The table below lists bulk modulus and density for 15 crystals of 5 elements, calculated with MACE-MPA-0 in MACE.

| crystal | structure | bulk modulus (GPa) | density (g/cm³) |
|---|---|---|---|
| HfTiTa4Nb4C10 | P2/m | 335.75 | 10.589 |
| TiTa2RuPb4O12 | I4/mmm | 168.94 | 9.544 |
| Gd2Bi4IClO8 | I4/mmm | 70.10 | 8.096 |
| TiNiPdPtSi4 | Pm | 146.21 | 7.456 |
| Co2NiPdSi3Ge | Pm | 167.21 | 7.096 |
| MgZnCd2Sn4O12 | R3 | 133.66 | 6.475 |
| Cu4Hg2GeSnTe8 | Amm2 | 41.58 | 6.330 |
| Sr2MgNb2PbO9 | P-3m1 | 130.53 | 6.056 |
| MgCdHg2Te3S | Pm | 36.61 | 5.861 |
| Ca3Cu3SbAsP | P-6 | 61.19 | 4.983 |
| Zn4Cd2Te2SeS3 | Cm | 46.21 | 4.918 |
| Al2GaInAs3P | Amm2 | 69.31 | 4.234 |
| Mg5HgTe3Se2S | Cm | 39.00 | 4.066 |
| K2ZrAlBO6 | R3m | 42.11 | 3.086 |
| BaSrLi8B4O12 | Cmmm | 65.69 | 2.855 |

The highest density in the table is that of HfTiTa4Nb4C10, at 10.589 g/cm³, and the lowest is that of BaSrLi8B4O12, at 2.855 g/cm³. In general, the density is higher where the bulk modulus is higher. Compared with MgCdHg2Te3S, BaSrLi8B4O12 has a higher bulk modulus, 65.69 GPa against 36.61 GPa. Its density, however, is lower: 2.855 g/cm³ against 5.861 g/cm³. With a bulk modulus of 70.10 GPa, Gd2Bi4IClO8 is close to Al2GaInAs3P (69.31 GPa). The density of the two is nonetheless quite different, 8.096 g/cm³ for Gd2Bi4IClO8 and 4.234 g/cm³ for Al2GaInAs3P. The mean density is 9.196 g/cm³ among the 3 crystals that contain titanium and 5.338 g/cm³ among the remainder.

It should be recorded that calculations of this type do not settle whether the crystals can be made, and some have not been made.